### Crystals of space group P6_3mc: mean nearest-neighbour distance and band gap

This table covers 7 crystals of space group P6_3mc. It shows mean nearest-neighbour distance and band gap. These were computed with revTPSS, using VASP.

| crystal | mean nearest-neighbour distance (Å) | band gap (eV) |
|---|---|---|
| TiC | 2.035 | 0.00 |
| HfC | 2.166 | 0.00 |
| GeSn3C2 | 2.276 | 0.00 |
| SiGe3 | 2.418 | 0.22 |
| SiGe | 2.405 | 0.48 |
| SnC | 2.190 | 0.64 |
| HfSiO4 | 1.681 | 5.19 |

The mean band gap is 0.16 eV for the 4 crystals that contain carbon, and 1.96 eV for the others. Is mean nearest-neighbour distance related to band gap in this table? Not in any clear way.